The table lists the minimum optical phonon frequency and shear modulus of 8 crystals of space group Amm2. All values were calculated with PET-OMat-S in UPET 0.3.1.

| crystal | min. optical phonon at Γ (cm⁻¹) | shear modulus (GPa) |
|---|---|---|
| Co2Pt4Ge3 | 50 | 43.7 |
| VWSi4 | 125 | 96.7 |
| GdYGe2 | 88 | 46.9 |
| Hf2Co4Si3Ge | 85 | 90.6 |
| CoNi2Cu3P3 | 87 | 35.5 |
| Ca2GeSn | 58 | 22.7 |
| Nb2WCN2 | 215 | 221.7 |
| TiMn5Sn2 | 75 | 48.8 |

The highest minimum optical phonon frequency in the table belonged to Nb2WCN2 (215 cm⁻¹), the lowest to Co2Pt4Ge3 (50 cm⁻¹). A higher shear modulus tended to go with a higher minimum optical phonon frequency in this table. An example that did not follow was Hf2Co4Si3Ge against GdYGe2. The shear modulus was 90.6 GPa for Hf2Co4Si3Ge and 46.9 GPa for GdYGe2, yet the minimum optical phonon frequency of Hf2Co4Si3Ge (85 cm⁻¹) was lower than that of GdYGe2 (88 cm⁻¹). Likewise, TiMn5Sn2 had a higher shear modulus than CoNi2Cu3P3, 48.8 GPa compared with 35.5 GPa. Its minimum optical phonon frequency, at 75 cm⁻¹, was nevertheless lower than the 87 cm⁻¹ recorded for CoNi2Cu3P3. The 4 crystals that contain germanium averaged 70 cm⁻¹ in minimum optical phonon frequency, while all other crystals averaged 126 cm⁻¹.